Calculations with HSE06 in the unnamed plane-wave code yield the maximum gap near the Fermi level and maximum atomic spin moment for 7 point defects in crystals that contain tantalum. These values make up the table. The structures used here come from an earlier relaxation with PBE.

```
crystal    crystal structure                                               defect  max. gap near the Fermi level (eV)  max. spin moment of an atom (μB)
Na2TaNbO6                 R3           Na vacancy (site 2 of 2), cell of 39 atoms                               3.696                             0.069
LaYTa2O8                  C2                           Zr-doped, cell of 48 atoms                               4.542                             0.410
ScTaO4                  C2/c                         Sc vacancy, cell of 23 atoms                               2.991                             0.625
Li2TaNbO6                 R3                           Hg-doped, cell of 40 atoms                               3.820                             0.120
K2TaNbO6              P4/mmm                          K vacancy, cell of 39 atoms                               3.125                             0.060
Ba2TaAlO6             P4/mmm                         Ta vacancy, cell of 39 atoms                               3.377                             0.607
TaAlN2O                   Cc  N vacancy (next to 1 Al and 2 Ta), cell of 39 atoms                               1.746                             0.092
```

Among these crystals, the Sc vacancy in ScTaO4 reaches the largest maximum atomic spin moment. The crystal with the smallest maximum atomic spin moment is the K vacancy in K2TaNbO6. Within this set, knowing the maximum atomic spin moment of a crystal says little about its maximum gap near the Fermi level.